**Values of band gaps calculated for crystals that contain germanium**

The 12 crystals that contain germanium in the table were treated with revPBE+D3(BJ) in CP2K, and their band gaps are given as calculated. Structural relaxation preceded these calculations and used PBE. Unlike the other columns, the mean atomic mass comes from the formula, not from the calculations.

| crystal | structure | mean atomic mass (u) | band gap (eV) |
|---|---|---|---|
| SiGeCO6 | P2 | 23 | 4.3 |
| CaGe2O5 | P-1 | 33 | 2.4 |
| Si2GeC | R3m | 35 | 0.0 |
| Ge5Sn3C2 | Imm2 | 74 | 0.0 |
| GeC | wurtzite | 42 | 2.6 |
| Si2GeSn3N8 | Pm | 43 | 1.1 |
| Li9Ge4 | P6_3/mmc | 27 | 0.0 |
| KNaGeF6 | F-43m | 28 | 5.7 |
| GeC2O6 | C222 | 21 | 4.0 |
| Si2GeO6 | C222 | 25 | 4.6 |
| Ba2Ge | Pnma | 116 | 0.0 |
| Si2Ge5Sn3 | R3m | 78 | 0.0 |

The band gap broadly decreases as the mean atomic mass increases across the table. The trend does not hold for GeC relative to Li9Ge4. The mean atomic mass is higher for GeC (42 u) than for Li9Ge4 (27 u), while the band gap is larger for GeC (2.6 eV) than for Li9Ge4 (0.0 eV).